## Calculated elastic constant C11 and volume per atom of crystals that contain sodium

Calculations with PET-OMAD-S+D3(BJ) in UPET 0.3.1 give the elastic constant C11 and volume per atom of the 11 crystals that contain sodium listed here.

```
crystal	structure	C11 (GPa)	volume per atom (Å³)
NaTaO3	P4/mbm	235.4	11.664
BaNa2S2	P-3m1	67.1	25.266
NaSrIn3P4	P-43m	76.6	26.266
NaTaSeS	P-6m2	163.8	17.727
NaInCd2Se4	I-42m	55.3	28.105
NaLiCl2	P4/mmm	59.6	18.443
NaAlSi2N4	I-4	316.4	10.225
Na2O	Pn-3m	41.5	20.090
NaLi2As	Heusler	70.5	14.957
NaCdP	P6_3mc	105.1	23.595
NaVSeS	P-6m2	154.1	16.377
```

There is a tendency for the elastic constant C11 to be lower where the volume per atom is larger. One counterexample is NaSrIn3P4, whose volume per atom of 26.266 Å³ is larger than that of NaLiCl2 (18.443 Å³), although its elastic constant C11, 76.6 GPa, is higher than the 59.6 GPa of NaLiCl2. BaNa2S2 is another exception: it has the larger volume per atom (25.266 Å³ against 20.090 Å³ for Na2O), yet its elastic constant C11 is higher, at 67.1 GPa compared with 41.5 GPa. Of the crystals in the table, NaAlSi2N4 has the highest elastic constant C11 at 316.4 GPa, and Na2O has the lowest, at 41.5 GPa.